### Calculated band gap, density and lattice parameter a across crystals of space group Fm-3m that contain bromine

Calculations with PBEsol in SIESTA supplied the band gap, density and lattice parameter a shown here for 10 crystals of space group Fm-3m that contain bromine. Mean atomic mass is not a calculated result but follows from the chemical formula.

\begin{tabular}{lrrrr}
\hline
crystal & band gap (eV) & density (g/cm³) & mean atomic mass (u) & a (Å) \\
\hline
Na6CdBr8 & 3.490 & 3.553 & 59 & 11.847 \\
Na2CuPbBr6 & 0.000 & 4.179 & 80 & 10.816 \\
K2TaBr6 & 0.000 & 4.506 & 82 & 10.287 \\
K2CuPbBr6 & 0.000 & 4.284 & 83 & 10.870 \\
Rb2TeBr6 & 1.681 & 4.169 & 86 & 10.742 \\
Cs2CuAsBr6 & 0.212 & 4.889 & 88 & 10.628 \\
Rb2CuPbBr6 & 0.000 & 4.721 & 92 & 10.903 \\
Cs2PdBr6 & 0.349 & 4.917 & 95 & 10.478 \\
Cs2CuPbBr6 & 0.000 & 5.128 & 102 & 10.958 \\
CsTlBr3 & 0.000 & 5.106 & 115 & 11.450 \\
\hline
\end{tabular}

Comparing lattice parameter a with mean atomic mass across the entries reveals no clear pattern. Not all of these crystals need be makeable, and calculations of this kind do not decide that. Some exist only on paper.